### Worked example: density of states near the Fermi level and work function of films that contain nickel

All the values in the table below come from calculations, not measurements: LDA in GPAW was used to work out the density of states near the Fermi level and work function of 17 films that contain nickel. These calculations start from crystal structures that had been relaxed with another method, namely PBEsol.

| crystal | crystal structure | film | DOS within 0.2 eV of the Fermi level (states/eV per atom) | work function (eV) |
|---|---|---|---|---|
| CoNi2PtSi8(100) | – | 8 Å, Pt at the surface | 0.150 | 4.994 |
| NiSiGe(110) | half-Heusler | 7.8 Å | 0.281 | 4.912 |
| Ni3PtSi4(001) | – | 11 Å, Pt at the surface | 0.324 | 4.819 |
| Ni3IrSi4(001) | – | 11 Å, Ir at the surface | 0.364 | 4.895 |
| NiSi(001) | – | 11 Å, Ni at the surface | 0.375 | 4.653 |
| Ni2PtSi3(001) | – | 8 Å, Pt at the surface | 0.378 | 4.904 |
| NiPtSi2(100) | Pmn2_1 | 7.0 Å | 0.406 | 5.095 |
| NiSi2P3(010) | – | 11 Å, P at the surface | 0.433 | 5.693 |
| NiSi2(111) | fluorite | 6.2 Å | 0.438 | 4.722 |
| NiAs2(010) | Pnnm | 8.6 Å | 0.485 | 5.126 |
| NiTe2(10-11) | CdI2 type | 11.1 Å | 0.519 | 5.110 |
| Al4Ni3(001) | C2/m | 13.6 Å | 0.526 | 4.600 |
| AlGaNi2(110) | – | 8 Å, Ga at the surface | 0.528 | 5.045 |
| CoNi3Si2(010) | P2_1/m | 7.3 Å | 0.698 | 5.253 |
| Sc3Al2Ni3(111) | – | 10 Å, Ni at the surface | 0.832 | 4.503 |
| TiNi(010) | – | 10 Å, Ni at the surface | 1.012 | 4.534 |
| Ti5Ni3Pt2(010) | – | 10 Å, Pt at the surface | 1.170 | 4.917 |

Of the crystals in the table, Ti5Ni3Pt2(010) has the highest density of states near the Fermi level, at 1.170 states/eV per atom, and CoNi2PtSi8(100) has the lowest, at 0.150 states/eV per atom. In this table, the density of states near the Fermi level and the work function show no clear relation to each other. Among the crystals in the table, 10 contain silicon. Their mean density of states near the Fermi level is 0.385 states/eV per atom, whereas the mean for the others is 0.725 states/eV per atom.